### Log entry: minimum direct gaps of crystals of space group P3m1 that contain nitrogen

This entry collects minimum direct gaps of 17 crystals of space group P3m1 that contain nitrogen. We calculated everything with G0W0@PBE, using VASP. Structures come from an earlier relaxation with LDA. The mean atomic mass is not a calculated result. It follows directly from the formula.

<table>
<tr><th>crystal</th><th>minimum direct gap (eV)</th><th>mean atomic mass (u)</th></tr>
<tr><td>AlBN2</td><td>6.93</td><td>16</td></tr>
<tr><td>Al3BN4</td><td>6.20</td><td>18</td></tr>
<tr><td>GaAl3N4</td><td>5.02</td><td>26</td></tr>
<tr><td>ScAl4GaN6</td><td>4.47</td><td>26</td></tr>
<tr><td>AlGa2N3</td><td>3.82</td><td>35</td></tr>
<tr><td>YAl4GaN6</td><td>3.65</td><td>29</td></tr>
<tr><td>ScAlInN3</td><td>3.56</td><td>38</td></tr>
<tr><td>Sc3BN4</td><td>3.29</td><td>25</td></tr>
<tr><td>Sc2Al3GaN6</td><td>3.26</td><td>27</td></tr>
<tr><td>YScInN3</td><td>2.92</td><td>48</td></tr>
<tr><td>YScGaN3</td><td>2.55</td><td>41</td></tr>
<tr><td>GaB2PN2</td><td>2.43</td><td>25</td></tr>
<tr><td>ScInN2</td><td>2.31</td><td>47</td></tr>
<tr><td>YScAlN3</td><td>2.24</td><td>34</td></tr>
<tr><td>YGaN2</td><td>2.03</td><td>47</td></tr>
<tr><td>YGaBiN3</td><td>0.71</td><td>68</td></tr>
<tr><td>In3BN4</td><td>0.70</td><td>51</td></tr>
</table>

Of all crystals in the table, AlBN2 has the largest minimum direct gap (6.93 eV) and In3BN4 the smallest minimum direct gap (0.70 eV). On the whole, crystals with a higher mean atomic mass have a smaller minimum direct gap, though not every pair follows this. Not every pair follows it. For AlGa2N3 the mean atomic mass is 35 u and for GaB2PN2 it is 25 u, but the minimum direct gap of AlGa2N3 (3.82 eV) is larger than that of GaB2PN2 (2.43 eV). On average, the minimum direct gap is 4.35 eV for the 9 crystals that contain aluminium and 2.12 eV for the others. Down the group the minimum direct gap goes up step by step, as YScAlN3 2.24 eV, YScGaN3 2.55 eV, YScInN3 2.92 eV shows.